Minimum optical phonon frequency and mean nearest-neighbour distance for crystals of space group I4mm

We calculated the minimum optical phonon frequency and mean nearest-neighbour distance of 8 crystals of space group I4mm with PET-OMAD-S, using UPET, and the results are listed below. We list the mean atomic mass for reference. It is obtained from the formula alone.

| crystal | min. optical phonon at Γ (cm⁻¹) | mean nearest-neighbour distance (Å) | mean atomic mass (u) |
|---|---|---|---|
| ScAlInN3 | −108.8 | 2.08 | 38 |
| YScInN3 | 111.9 | 2.26 | 48 |
| YAlInAs3 | −69.8 | 2.69 | 76 |
| YScBN3 | −417.9 | 1.67 | 31 |
| YScGaN3 | −176.4 | 2.13 | 41 |
| HgSnPb3S5 | −58.6 | 2.74 | 110 |
| Hf2Nb2MoN5 | −85.9 | 2.17 | 71 |
| YScAlN3 | −202.0 | 2.06 | 34 |

- Among these crystals, YScInN3 has the highest minimum optical phonon frequency (111.9 cm⁻¹) and YScBN3 the lowest (−417.9 cm⁻¹).
- If you compare pairs of crystals, the one with the higher minimum optical phonon frequency mostly also has the larger mean nearest-neighbour distance.
- Compare ScAlInN3 with YScGaN3: ScAlInN3 has a higher minimum optical phonon frequency (−108.8 cm⁻¹ versus −176.4 cm⁻¹), and still its mean nearest-neighbour distance of 2.08 Å is smaller than the 2.13 Å of YScGaN3.
- The mean minimum optical phonon frequency is −22.2 cm⁻¹ for the 3 crystals that contain indium and −188.2 cm⁻¹ for all others.

In the table below, a negative phonon frequency stands for an imaginary one. An imaginary frequency means the structure is not stable in this form.